### Data: band gaps of crystals that contain yttrium

Calculated band gaps of 14 crystals that contain yttrium are given below. Method: PBE. Program: FLEUR MaX-R8.1. The crystal structures were relaxed beforehand with r2SCAN. Unlike the other values, the mean atomic mass is not computed. It is derived from the formula.

| crystal | structure | mean atomic mass (u) | band gap (eV) |
|---|---|---|---|
| YAlO3 | cubic perovskite | 33 | 2.89 |
| YAlO3 | P6_3/mmc | 33 | 3.72 |
| YC2 | P6/mmm | 38 | 0.00 |
| Y3Sc2AlN6 | Cm | 39 | 0.32 |
| YAl2Si2 | P-3m1 | 40 | 0.00 |
| Y2O3 | Pbcn | 45 | 4.34 |
| Y2O3 | P-3m1 | 45 | 4.19 |
| YScIn2N4 | Cm | 52 | 1.17 |
| LaYO3 | P3m1 | 55 | 4.04 |
| YScAl2As4 | I4/mmm | 61 | 0.00 |
| YMgGe | P6_3/mmc | 62 | 0.00 |
| LuYO3 | P6_3/mmc | 62 | 3.09 |
| Cs2YAgBr6 | Fm-3m | 94 | 3.20 |
| YIr2 | cubic Laves | 158 | 0.00 |

Crystals that contain oxygen (6 of them) average 3.71 eV in band gap. The remaining crystals average 0.59 eV. The data show no clear dependence of mean atomic mass on band gap. Measured band gaps are usually larger than those from PBE.